## Point defects in crystals that contain tin: calculated change in volume per atom and distance to the site's neighbours

For 9 point defects in crystals that contain tin, the table reports change in volume per atom and distance to the site's neighbours. All entries come from PBEsol calculations run in VASP.

```
crystal	crystal structure	defect	change in volume (%)	mean distance to neighbours (Å)
Sn4PbSe5	I4/mmm	12.5% Ga	-1.58	2.9616
Cu2ZnSnSe4	I-42m	Na-doped, cell of 32 atoms	0.16	2.7138
SrLiSn	P6_3/mmc	8.33% In	0.28	2.9620
Ta3Sn	Pm-3n	4.17% Hf	0.48	3.0847
Si7Sn	P-4m2	7.14% Ga	0.73	2.3972
Sn3N4	P6_3/m	O-doped, cell of 28 atoms	0.86	2.0907
Mg2CdSnSe4	P4/mmm	12.5% Cl	0.92	2.8608
PbSnS2	Pmmm	Cl-doped, cell of 24 atoms	1.51	3.0422
ZrSn3S8	R-3m	12.5% Sb	10.34	2.5234
```

In this set, knowing the change in volume per atom of a crystal says little about its distance to the site's neighbours.